**A data brief on crystals that contain zinc: density, Debye temperature, mean nearest-neighbour distance and elastic constant C12**

Listed here are 10 crystals that contain zinc together with their density, Debye temperature, mean nearest-neighbour distance and elastic constant C12. The values come from LDA calculations run in SIESTA 5.4.2.

| crystal | structure | density (g/cm³) | elastic Debye temperature (K) | mean nearest-neighbour distance (Å) | C12 (GPa) |
|---|---|---|---|---|---|
| ZnCd2F6 | P-3m1 | 6.405 | 316.4 | 2.19 | 115 |
| ZnTlF3 | cubic perovskite | 8.194 | 301.8 | 2.19 | 72 |
| Zn3TeS2 | P3m1 | 5.077 | 286.7 | 2.33 | 59 |
| Zn2HgS3 | R3m | 5.651 | 254.7 | 2.35 | 56 |
| ZnCdHgS3 | P3m1 | 5.952 | 195.8 | 2.39 | 67 |
| Zn2Si | antifluorite | 5.553 | 280.5 | 2.49 | 82 |
| ZnCdHgSe3 | P3m1 | 6.711 | 163.6 | 2.51 | 57 |
| MgZnSe2 | P-6m2 | 4.507 | 240.9 | 2.51 | 70 |
| ZnPd | P4/mmm | 10.831 | 337.0 | 2.59 | 125 |
| ZnCdHgTe3 | P3m1 | 6.857 | 169.7 | 2.68 | 43 |

In most cases, a crystal whose elastic constant C12 is higher also has a higher Debye temperature. Compare ZnCdHgS3 with Zn2HgS3: the elastic constant C12 is 67 GPa for ZnCdHgS3 and 56 GPa for Zn2HgS3, so ZnCdHgS3 has the higher elastic constant C12. Its Debye temperature, however, is lower, 195.8 K against 254.7 K.

In the series ZnCdHgS3 67 GPa, ZnCdHgSe3 57 GPa, ZnCdHgTe3 43 GPa, only one element changes, moving down its group, and the elastic constant C12 falls at each step. The elastic constant C12 ranges from 43 GPa for ZnCdHgTe3 to 125 GPa for ZnPd. The mean elastic constant C12 is 56 GPa among the 4 crystals that contain mercury and 87 GPa among those that do not.